For 8 crystals of three elements I computed the density and mean nearest-neighbour distance using r2SCAN as implemented in VASP 6.6.1. The values are collected below. The mean atomic mass is determined by the formula and is not a computed result.

| crystal | density (g/cm³) | mean atomic mass (u) | mean nearest-neighbour distance (Å) |
|---|---|---|---|
| HgPd2Sb (Heusler) | 12.15 | 133.80 | 2.87 |
| SrAu2Ge2 (I4/mmm) | 9.71 | 125.36 | 2.75 |
| Zn2AlPd (F-43m) | 7.72 | 66.04 | 2.64 |
| LiPtSi (half-Heusler) | 8.30 | 76.70 | 2.46 |
| Hf3CN2 (I4/mmm) | 13.49 | 95.92 | 2.26 |
| W2S5O (I4/mmm) | 4.92 | 68.00 | 2.18 |
| Sr3CrN3 (P6_3/m) | 4.32 | 50.98 | 2.13 |
| Ta2RuN3 (P3) | 12.37 | 84.17 | 2.07 |

- On the whole, the mean atomic mass is higher where the density is higher.
- Compare Hf3CN2 with HgPd2Sb: the first has the higher density (13.49 g/cm³ against 12.15 g/cm³) and still the lower mean atomic mass (95.92 u against 133.80 u).
- Although the atoms of HgPd2Sb are heavier than those of Hf3CN2, HgPd2Sb is the less dense crystal. Its volume per atom, 18.3 Å³, is large enough compared with 11.8 Å³ to outweigh the extra mass.
- The highest density here belongs to Hf3CN2, at 13.49 g/cm³. At the other end is Sr3CrN3, with 4.32 g/cm³.